We computed volume per atom and formation energy with MACE-MPA-0 in MACE for 13 crystals of four elements, and the table gives the results.

```
crystal,structure,volume per atom (Å³),formation energy (eV/atom)
CuAgAu4Sn6,P3m1,23.2,-0.125
TiRu6Si3Ge3,P3m1,14.9,-0.281
AlGa2In2As5,P1,25.9,-0.322
Zn2AlAgTe4,I-42m,30.7,-0.438
AlGaAsP,R3m,22.1,-0.462
Al3Ga3AsP5,Pmm2,21.2,-0.511
Zr3HfSi4S4,I4mm,16.7,-1.203
LiAgSO4,P6_3,13.4,-1.495
SrBiIO2,Cmcm,24.2,-2.005
CsLiNb2O6,R32,13.7,-2.368
CaZr2PbO6,Cmmm,14.2,-2.949
BaCaTi2O6,Imm2,12.8,-3.222
La3Al2GaO9,P-3m1,11.4,-3.233
```

At one end of the formation energy range we find CuAgAu4Sn6 with -0.125 eV/atom, and at the other end La3Al2GaO9 with -3.233 eV/atom. If you compare crystals two at a time, the one with the larger volume per atom mostly also has the higher formation energy.

The tendency does not hold for SrBiIO2 compared with TiRu6Si3Ge3. Although the volume per atom of SrBiIO2 is larger, at 24.2 Å³ against 14.9 Å³, its formation energy of -2.005 eV/atom is lower than the -0.281 eV/atom of TiRu6Si3Ge3. Among the crystals that contain oxygen, 6 in number, the mean formation energy is -2.545 eV/atom. For the other crystals it is -0.477 eV/atom.